The table below lists the change in volume per atom, distance to the site's neighbours and substitution energy of 15 indium-doped crystals. All values were calculated with PET-OMat-S in UPET.

```
crystal      crystal structure                      defect  change in volume (%)  mean distance to neighbours (Å)  substitution energy (eV)
LaZnHg2                Heusler  In-doped, cell of 32 atoms                   1.1                            3.242                    -0.610
Sc4GaPt3                  R-3m  In-doped, cell of 32 atoms                   1.1                            3.086                     0.509
Ag                         fcc  In-doped, cell of 27 atoms                   0.8                            2.962                    -0.405
AlSb               zinc blende  In-doped, cell of 32 atoms                   1.1                            2.830                     0.150
Sn4As3                    R-3m  In-doped, cell of 28 atoms                  -0.4                            2.823                     0.108
Zn3CdTe2Se2                 Pm  In-doped, cell of 32 atoms                   2.0                            2.785                     0.728
ZrZn2              cubic Laves  In-doped, cell of 24 atoms                   2.0                            2.723                     0.150
Ge3Sn                   P6_3mc  In-doped, cell of 32 atoms                   1.3                            2.689                     0.300
ZnBeSe2                  I-42d  In-doped, cell of 32 atoms                   1.9                            2.641                     1.403
Al5GaAs6                  P3m1  In-doped, cell of 48 atoms                   0.9                            2.614                     0.357
NbN                  NiAs type  In-doped, cell of 36 atoms                   0.9                            2.326                     4.011
Si4Ge3C                  P-43m  In-doped, cell of 32 atoms                   2.0                            2.312                     0.564
MgSiO3                     R-3  In-doped, cell of 40 atoms                   4.7                            2.119                     5.586
Li2SiO3                 Cmc2_1  In-doped, cell of 36 atoms                   5.4                            2.062                     6.779
Ge2SiN4                    R3m  In-doped, cell of 28 atoms                   4.1                            2.044                     2.450
```

The distance to the site's neighbours is largest for In-doped LaZnHg2 (3.242 Å). It is smallest for In-doped Ge2SiN4 (2.044 Å). Crystals with a larger distance to the site's neighbours tend to have a lower substitution energy. In-doped Sc4GaPt3 and In-doped ZrZn2 form an exception. The distance to the site's neighbours of In-doped Sc4GaPt3 (3.086 Å) is larger than that of In-doped ZrZn2 (2.723 Å). Even so, the substitution energy of In-doped Sc4GaPt3 (0.509 eV) is higher than that of In-doped ZrZn2 (0.150 eV). In-doped NbN and In-doped Si4Ge3C have nearly the same distance to the site's neighbours, 2.326 Å and 2.312 Å. Their substitution energies differ clearly, at 4.011 eV and 0.564 eV.

Only neutral defects are treated. The pure elements serve as the source and sink for the atoms exchanged.